Here we turn to 15 point defects in crystals that contain oxygen. Their substitution energy and maximum atomic spin moment, as calculated with PBEsol in GPAW 26.7.0, are listed in the table that follows.

```
crystal    crystal structure                      defect  substitution energy (eV)  max. spin moment of an atom (μB)
In2Ge2O7               Fd-3m  Mg-doped, cell of 44 atoms                    -0.709                               0.1
Zr3GeO8                I-42m   Y-doped, cell of 24 atoms                     2.131                               0.1
Al3InO6                   R3  Zn-doped, cell of 40 atoms                     2.027                               0.1
AlCuO2                  R-3m  Cd-doped, cell of 28 atoms                     6.316                               0.1
ZnCdSn2O6                 R3  Bi-doped, cell of 40 atoms                     2.506                               0.1
HfTi3O8                   Cm  Bi-doped, cell of 36 atoms                     7.040                               0.2
TaNbAl2O8                 Cm  Zn-doped, cell of 36 atoms                     6.090                               0.2
SiGeSn2O8                 C2  Sb-doped, cell of 24 atoms                     1.379                               0.2
La2O3                  P-3m1  Si-doped, cell of 30 atoms                     8.399                               0.4
SiO2                P4_12_12  Pd-doped, cell of 24 atoms                    10.155                               0.8
Ti3VO8                  Cmmm  Bi-doped, cell of 24 atoms                     6.447                               0.8
VO2                 P4_2/mnm   N-doped, cell of 24 atoms                     3.168                               0.9
Fe2CuO4               spinel  Na-doped, cell of 28 atoms                    -1.530                               1.3
BaSrTi2O6                 Cm  Fe-doped, cell of 30 atoms                     6.369                               1.7
AlFeBi2O6                 R3  Si-doped, cell of 40 atoms                     0.680                               3.9
```

Of the crystals in the table, Pd-doped SiO2 has the highest substitution energy, 10.155 eV, and Na-doped Fe2CuO4 the lowest, -1.530 eV. For these crystals, knowing the maximum atomic spin moment tells us little about the substitution energy, since the two are not clearly related here. All defects are taken to be neutral, and their energies are given for atoms exchanged with the pure elements.